## How crystals that contain oxygen compare in density and mean nearest-neighbour distance

Using MACE-MPA-0 as implemented in MACE, we computed the density and mean nearest-neighbour distance of 11 crystals that contain oxygen, and the table shows them side by side. One column stands apart: the mean atomic mass follows from the composition, not from the calculations.

| crystal | structure | mean atomic mass (u) | density (g/cm³) | mean nearest-neighbour distance (Å) |
|---|---|---|---|---|
| VNiO3 | Cmcm | 31.53 | 3.7 | 1.85 |
| BaGeO3 | P6_3/mmc | 51.59 | 5.9 | 2.13 |
| AlHO2 | R3m | 15.00 | 3.1 | 1.37 |
| CdTiO3 | R-3 | 41.65 | 5.6 | 1.96 |
| CdTiO3 | I4/mcm | 41.65 | 6.0 | 2.05 |
| MgZn2GeO4 | Cm | 36.46 | 4.7 | 1.97 |
| BaPdO2 | P4/mmm | 68.94 | 6.8 | 2.27 |
| Ca2ScTaO6 | Fm-3m | 40.21 | 5.1 | 2.16 |
| Ta3SbO10 | P4mm | 58.90 | 5.2 | 1.91 |
| LiInSn2O6 | Pmm2 | 45.52 | 5.3 | 2.02 |
| CaFePbBiO6 | F-43m | 60.81 | 7.3 | 2.19 |

A higher density generally goes with a larger mean nearest-neighbour distance here, although individual crystals may not follow it. One pair that goes against it is CdTiO3 (R-3) and Ca2ScTaO6. Although CdTiO3 (R-3) has the higher density, 5.6 g/cm³ compared with 5.1 g/cm³, its mean nearest-neighbour distance of 1.96 Å is smaller than the 2.16 Å of Ca2ScTaO6. Ta3SbO10 and MgZn2GeO4 break the pattern as well. At 5.2 g/cm³, Ta3SbO10 has the higher density of the two, compared with 4.7 g/cm³ for MgZn2GeO4, and its mean nearest-neighbour distance is nevertheless smaller, at 1.91 Å against 1.97 Å. AlHO2 has the smallest mean nearest-neighbour distance in the set, 1.37 Å, while that of BaPdO2 is the largest, at 2.27 Å.